## Table of mean nearest-neighbour distance and layer spacing for sheets that contain silver

This table holds the mean nearest-neighbour distance and layer spacing that I calculated for 9 sheets that contain silver. The calculations were done with r2SCAN+D3(BJ) in VASP.

```json
[
  {"crystal": "VAgP2Se6", "form": "2 layers", "mean nearest-neighbour distance (Å)": 2.286, "layer spacing (Å)": 6.71},
  {"crystal": "AgSbP2Se6", "form": "2 layers", "mean nearest-neighbour distance (Å)": 2.315, "layer spacing (Å)": 6.79},
  {"crystal": "AgF2", "form": "4 layers", "mean nearest-neighbour distance (Å)": 2.074, "layer spacing (Å)": 2.85},
  {"crystal": "AgNO2", "form": "2 layers", "mean nearest-neighbour distance (Å)": 1.469, "layer spacing (Å)": 3.50},
  {"crystal": "Ag2IBr", "form": "turned 180°, I over Ag", "mean nearest-neighbour distance (Å)": 2.774, "layer spacing (Å)": 7.09},
  {"crystal": "AgBiP2Se6", "form": "2 layers", "mean nearest-neighbour distance (Å)": 2.325, "layer spacing (Å)": 6.75},
  {"crystal": "ScAgP2S6", "form": "2 layers", "mean nearest-neighbour distance (Å)": 2.153, "layer spacing (Å)": 6.46},
  {"crystal": "AgBiCl2O", "form": "2 layers", "mean nearest-neighbour distance (Å)": 2.426, "layer spacing (Å)": 6.54},
  {"crystal": "AgBiPCl", "form": "3 layers", "mean nearest-neighbour distance (Å)": 2.665, "layer spacing (Å)": 7.28}
]
```

The largest value of mean nearest-neighbour distance in this set, 2.774 Å, is that of Ag2IBr. The smallest, 1.469 Å, is that of AgNO2. In most cases I see a larger mean nearest-neighbour distance go along with a larger layer spacing. This does not hold for AgSbP2Se6 and AgBiCl2O. Although AgSbP2Se6 has the larger layer spacing (6.79 Å against 6.54 Å), its mean nearest-neighbour distance of 2.315 Å is smaller than that of AgBiCl2O, 2.426 Å.